Here we compare 8 crystals that contain tellurium by their density, bulk modulus and shear modulus. The values are not measured but calculated, with PET-MAD-S 1.6+D3(BJ) in UPET.

| crystal | structure | density (g/cm³) | bulk modulus (GPa) | shear modulus (GPa) |
|---|---|---|---|---|
| In8Te3Se3S2 | Pm | 5.41 | 28 | 14 |
| In2TeSe | P3m1 | 5.63 | 27 | 15 |
| In4TeSe2S | R3m | 5.40 | 29 | 15 |
| Ga2In2TeSe3 | Pm | 5.38 | 27 | 16 |
| BiSb3Te5Se | Cm | 6.60 | 28 | 17 |
| ScSb3Te4Se2 | Pm | 5.89 | 27 | 18 |
| ZrHf3Te3Se5 | Pm | 7.17 | 30 | 21 |
| ScBiTe2Se | R3m | 6.61 | 38 | 25 |

Looking down the column for density, we find the highest value for ZrHf3Te3Se5 (7.17 g/cm³) and the lowest for Ga2In2TeSe3 (5.38 g/cm³). There is a tendency for shear modulus and density to go together: a higher shear modulus generally comes with a higher density. An exception is Ga2In2TeSe3: its shear modulus is higher than that of In8Te3Se3S2 (16 GPa against 14 GPa), yet its density is lower (5.38 g/cm³ against 5.41 g/cm³). The 4 crystals that contain indium have a mean density of 5.46 g/cm³, the others one of 6.57 g/cm³. It should be borne in mind that such calculations say nothing about whether each of these crystals can be prepared. Some are known only on paper.